Crystals of space group C2: minimum direct gaps

The calculations cover 10 crystals of space group C2. They were run with PBE in CP2K 2026.2. The table collects the resulting minimum direct gaps. Structure relaxation was done separately, with LDA. The mean atomic mass follows from the formula, not from the calculations.

| crystal | minimum direct gap (eV) | mean atomic mass (u) |
|---|---|---|
| CdHg5Te6 | 0.500 | 157 |
| Mg5CdTe6 | 1.193 | 83 |
| LaNb2AlO8 | 3.256 | 40 |
| LaScNb2O8 | 3.408 | 41 |
| LaLuNb2O8 | 3.695 | 52 |
| LaYNb2O8 | 3.708 | 45 |
| Si2SnO6 | 3.790 | 30 |
| Li2TaNbO6 | 3.848 | 38 |
| ZrHf2Si2SnO12 | 4.118 | 45 |
| Si3GeO8 | 5.021 | 24 |

The minimum direct gap is largest for Si3GeO8 (5.021 eV). It is smallest for CdHg5Te6 (0.500 eV). Crystals with a higher mean atomic mass mostly have a smaller minimum direct gap. This is a tendency, not a strict rule.

An exception appears with LaYNb2O8 and LaNb2AlO8. Of the two, LaYNb2O8 has the higher mean atomic mass: 45 u versus 40 u. Its minimum direct gap, however, is larger: 3.708 eV versus 3.256 eV. The mean minimum direct gap is 4.310 eV for the 3 crystals that contain silicon. It is 2.801 eV for the others.